## Densities of states near the Fermi level of crystals of space group Pmc2_1

This table holds densities of states near the Fermi level for 16 crystals of space group Pmc2_1. The values come from LDA calculations in VASP. Crystal structures come from a prior relaxation with PBE. The column for mean atomic mass is derived from the formula alone.

\begin{tabular}{lrr}
\hline
crystal & DOS within 0.2 eV of the Fermi level (states/eV per atom) & mean atomic mass (u) \\
\hline
NiPdSn2 & 0.304 & 100.6 \\
ZrTiSi2 & 0.312 & 48.8 \\
HfPtSi2 & 0.497 & 107.4 \\
NiPtGe2 & 0.303 & 99.8 \\
ScNbSi2 & 0.266 & 48.5 \\
FeCoB2 & 0.661 & 34.1 \\
PdPtSiGe & 0.260 & 100.6 \\
CoNiSi2 & 0.344 & 43.4 \\
PdIrGe2 & 0.197 & 111.0 \\
IrRuGe2 & 0.460 & 109.6 \\
TiPtSi2 & 0.464 & 74.8 \\
CoNiGe2 & 0.387 & 65.7 \\
PdPtSi2 & 0.249 & 89.4 \\
HfTiSiC & 0.328 & 66.6 \\
NiPdSi2 & 0.260 & 55.3 \\
NiPdGe2 & 0.302 & 77.6 \\
\hline
\end{tabular}

There is no evident relation between density of states near the Fermi level and mean atomic mass in these data. Mean density of states near the Fermi level: 0.464 states/eV per atom for the 3 crystals that contain cobalt, 0.323 states/eV per atom for the rest.